# Computed lattice parameters a of crystals of space group P6_222

I computed lattice parameters a for 9 crystals of space group P6_222 with CHGNet 0.3.0, using the chgnet package. The results are in the table. Unlike the other columns, the mean atomic mass needs no calculation. The formula gives it.

```
crystal   a (Å)  mean atomic mass (u)
WSn2     5.3263                 140.4
MoSi2    4.6088                  50.7
TaSi2    4.8108                  79.0
BeF2     4.9142                  15.7
CrSi2    4.4248                  36.1
NbPb2    5.6007                 169.1
NbGa2    4.9069                  77.5
WSi2     4.6390                  80.0
TiO2     5.7622                  26.6
```

I find no clear relation between the mean atomic mass and the lattice parameter a in this table. Along the group series CrSi2 4.4248 Å, MoSi2 4.6088 Å, WSi2 4.6390 Å, the lattice parameter a grows without a break. The lattice parameter a ranges from 4.4248 Å for CrSi2 to 5.7622 Å for TiO2.